Calculations with PBE, carried out in SIESTA, provide the density of states near the Fermi level and volume per atom of the 10 crystals of space group P-3m1 listed in the table below. Whereas the other quantities were calculated, the mean atomic mass is fixed by the chemical formula.

```
crystal    DOS within 0.2 eV of the Fermi level (states/eV per atom)  volume per atom (Å³)  mean atomic mass (u)
Y2SbTe2S                                                         0.5                28.364                 97.81
LiAgSn2                                                          0.4                23.634                 88.06
HfTa2N3                                                          0.4                11.175                 97.07
Zr2NbN3                                                          0.4                11.757                 52.90
Zr2TaC2N                                                         0.3                12.127                 66.90
Al3Pd2                                                           0.2                16.437                 58.76
LiAuSi2B2                                                        0.2                13.567                 46.95
CaAl2Si2                                                         0.1                21.243                 30.04
SrAl2Si2                                                         0.1                22.834                 39.55
CaZn2Sb2                                                         0.0                25.962                 82.87
```

For the crystals considered here, the volume per atom and the mean atomic mass vary largely independently of each other. Averaged over the 3 crystals that contain nitrogen, the volume per atom is 11.686 Å³. For the others, the mean is 21.720 Å³.